This table holds calculated effective electron mass, minimum direct gap and density for 10 crystals that contain sulfur. The calculations used vdW-DF-cx as implemented in SIESTA.

| crystal | structure | electron mass (mₑ) | minimum direct gap (eV) | density (g/cm³) |
|---|---|---|---|---|
| H2SO3 | P1 | 1.59 | 5.210 | 2.16 |
| Mg5SeS4 | R3m | 0.24 | 2.845 | 2.26 |
| Mg2ZnCdS4 | Cm | 0.19 | 2.154 | 3.20 |
| SrS | rock salt | 0.38 | 2.934 | 3.66 |
| Mg3Zn4Se4S3 | Imm2 | 0.16 | 1.934 | 3.78 |
| ZrS2 | P4_2/nmc | 0.16 | 0.800 | 4.23 |
| Zn6Se5S | P3m1 | 0.11 | 1.413 | 4.97 |
| Mg2Cd3Hg3S8 | P222 | 0.12 | 1.045 | 5.16 |
| ZnHgSeS | R3m | 0.04 | 0.322 | 6.37 |
| Hf3Se2S4 | P3m1 | 0.52 | 1.318 | 6.70 |

In most cases, the density is lower where the minimum direct gap is larger. Compare Hf3Se2S4 and ZrS2: minimum direct gap 1.318 eV against 0.800 eV, density 6.70 g/cm³ against 4.23 g/cm³. Despite the larger minimum direct gap, Hf3Se2S4 has the higher density. Range of the density: from 2.16 g/cm³ for H2SO3 to 6.70 g/cm³ for Hf3Se2S4.